# Results for sheets that contain selenium: energy above the bulk and minimum direct gap

Below are energy above the bulk and minimum direct gap for 12 sheets that contain selenium, as obtained from calculations with PBE+D3(BJ) in GPAW 26.7.0.

| crystal | form | energy above the bulk (J/m²) | minimum direct gap (eV) |
|---|---|---|---|
| In8Se5S3 | single layer | 0.301 | 1.81 |
| Ga5In3Se8 | single layer | 0.304 | 1.76 |
| Ga3TeSe2 | 2 layers | 0.309 | 1.31 |
| Ga6TeSe3S2 | 3 layers | 0.311 | 1.14 |
| Sn2SeS3 | 4 layers | 0.327 | 0.88 |
| GeSn3Se4S4 | single layer | 0.349 | 0.58 |
| ZrTiSnSe6 | single layer | 0.419 | 0.46 |
| ScSb3Te5Se | single layer | 0.458 | 0.88 |
| BiAsTe2Se | 2 layers | 0.479 | 0.57 |
| HgSnSe2 | 2 layers | 0.505 | 1.07 |
| LiHf2CuSe5 | single layer | 0.543 | 0.39 |
| Pt4SeS7 | 2 layers | 0.634 | 1.10 |

A higher energy above the bulk mostly goes with a smaller minimum direct gap in this table. Pt4SeS7 and ZrTiSnSe6 do not follow this tendency. Pt4SeS7 has the higher energy above the bulk (0.634 J/m² against 0.419 J/m²), but its minimum direct gap is larger (1.10 eV against 0.46 eV). Pt4SeS7 has the highest energy above the bulk, at 0.634 J/m². In8Se5S3 has the lowest, at 0.301 J/m².